In this table you will find 9 crystals of space group R-3m that contain silicon. I computed their lattice parameter a, density and density of states near the Fermi level with LAK, running VASP. Unlike the other values, the mean atomic mass follows from the chemical formula and not from the calculations.

```
crystal  mean atomic mass (u)  a (Å)  density (g/cm³)  DOS within 0.2 eV of the Fermi level (states/eV per atom)
CaSi2                   32.08   3.86            2.425                                                      0.127
SiSn                    73.40   4.26            4.310                                                      0.144
Hf2SiC                  99.27   3.32           10.495                                                      0.338
HfTaSi2                103.90   3.71            9.447                                                      0.478
TiTaSi2                 71.25   3.63            6.973                                                      0.528
Nb2SiC                  56.48   3.27            6.399                                                      0.565
TiNbSi2                 49.24   3.63            4.809                                                      0.572
Ta2SiC                 100.50   3.15           11.702                                                      0.638
TiVSi2                  38.74   3.52            4.106                                                      0.679
```

The lattice parameter a ranges from 3.15 Å for Ta2SiC up to 4.26 Å for SiSn. Where the lattice parameter a is larger, the density of states near the Fermi level is mostly lower. Compare TiNbSi2 and Hf2SiC. The lattice parameter a is 3.63 Å for TiNbSi2 and 3.32 Å for Hf2SiC, the density of states near the Fermi level 0.572 states/eV per atom and 0.338 states/eV per atom. Here the crystal with the larger lattice parameter a has the higher density of states near the Fermi level, contrary to the trend. Among the 3 crystals that contain carbon, the lattice parameter a averages 3.25 Å. Among the others it averages 3.77 Å.